## Static permittivity and mean nearest-neighbour distance of crystals that contain nitrogen

In this section we compare 11 crystals that contain nitrogen. With r2SCAN+D3(BJ)-ATM in the unnamed code, we calculate their static permittivity and mean nearest-neighbour distance, which the table lists. Unlike the other columns, the mean atomic mass is not a calculated result but follows from the formula.

\begin{tabular}{lrrrr}
\hline
crystal & structure & mean atomic mass (u) & static relative permittivity & mean nearest-neighbour distance (Å) \\
\hline
CdCN2 & R-3m & 38 & 11 & 1.5114 \\
Ti2N2O & I4/mmm & 28 & 28 & 1.8809 \\
Al2GaInN4 & I-4 & 37 & 9 & 1.9282 \\
Zr3TiN4O2 & Amm2 & 41 & 17 & 1.9626 \\
Si3N4 & Fd-3m & 20 & 12 & 1.7987 \\
Si3N4 & P31c & 20 & 8 & 1.7242 \\
MgZn2Si3N6 & P31m & 27 & 9 & 1.7720 \\
TiZnN2 & P3m1 & 35 & 166 & 1.9750 \\
ZnAlNO & Pmc2\_1 & 31 & 9 & 1.8599 \\
Hf3Ge3N8 & Imm2 & 62 & 27 & 1.9602 \\
BN & zinc blende & 12 & 7 & 1.5608 \\
\hline
\end{tabular}

At 166, the static permittivity of TiZnN2 is the highest static permittivity in the table. The lowest static permittivity belongs to BN, with 7. The static permittivity and the mean nearest-neighbour distance mostly rise together: a higher static permittivity usually comes with a larger mean nearest-neighbour distance. Si3N4 (Fd-3m) does not follow this trend. Its static permittivity is higher than that of Al2GaInN4 (12 against 9), but its mean nearest-neighbour distance is smaller (1.7987 Å against 1.9282 Å). The same happens with CdCN2 and Si3N4 (P31c). CdCN2 has the higher static permittivity, at 11 compared with 8 for Si3N4 (P31c), but its mean nearest-neighbour distance is smaller, at 1.5114 Å against 1.7242 Å. For the static permittivity, we find a mean of 70 among the 3 crystals that contain titanium and a mean of 12 among the others. The calculations leave open whether each crystal can be made. Some of them are known only on paper.